Computed elastic constant C13 and maximum zone-centre phonon frequency without LO shift across crystals that contain tellurium

The table below lists the calculated elastic constant C13 and maximum zone-centre phonon frequency without LO shift of 8 crystals that contain tellurium. All values were obtained with Stillinger-Weber in LAMMPS 22 Jul 2025.

```
crystal     structure  C13 (GPa)  max. phonon at Γ, no LO shift (cm⁻¹)
HgTe           P6_422         56                                 155.9
Zn5Te3S2          R3m         55                                 413.2
Hg4TeSeS2       P-4m2         47                                 336.0
ZnCd2Te2Se      I-4m2         36                                 265.5
Zn5HgTe6         P3m1         35                                 276.2
Zn2Cd3Te5         R3m         30                                 266.0
ZnCd3Te3Se        R3m         30                                 266.1
CdHg2Te3         P3m1         29                                 197.8
```

No clear connection between the maximum zone-centre phonon frequency without LO shift and the elastic constant C13 can be seen in these data. The 4 crystals that contain cadmium have a mean elastic constant C13 of 31 GPa, the others one of 48 GPa.